Values of shear modulus, formation energy, elastic constant C44 and bulk modulus for a set of crystals that contain phosphorus

For 9 crystals that contain phosphorus, I calculated the shear modulus, formation energy, elastic constant C44 and bulk modulus with PW91 in SIESTA, and the results are in the table below.

| crystal | structure | shear modulus (GPa) | formation energy (eV/atom) | C44 (GPa) | bulk modulus (GPa) |
|---|---|---|---|---|---|
| GaBP2 | R3m | 73.5 | -0.19 | 65.95 | 100 |
| Al3P2N | I-4m2 | 55.7 | -0.75 | 68.22 | 100 |
| Sc2PCl3 | P4/mmm | 35.4 | -1.69 | 17.59 | 61 |
| InP | zinc blende | 31.0 | -0.25 | 41.15 | 59 |
| AlIn2SbP2 | I-4m2 | 28.6 | -0.26 | 34.29 | 56 |
| Mg3P2 | P-3m1 | 27.8 | -0.69 | 31.31 | 60 |
| In2SbP | R3m | 22.6 | -0.14 | 20.53 | 45 |
| KMgP | P4/nmm | 20.9 | -0.75 | 14.89 | 31 |
| KHfPBr2 | P-6m2 | 8.8 | -1.33 | 17.37 | 40 |

Crystals with a higher shear modulus mostly have a higher bulk modulus as well, though not in every case. Against this, InP has a higher shear modulus than Mg3P2 (31.0 GPa against 27.8 GPa), while its bulk modulus is lower: 59 GPa against 60 GPa.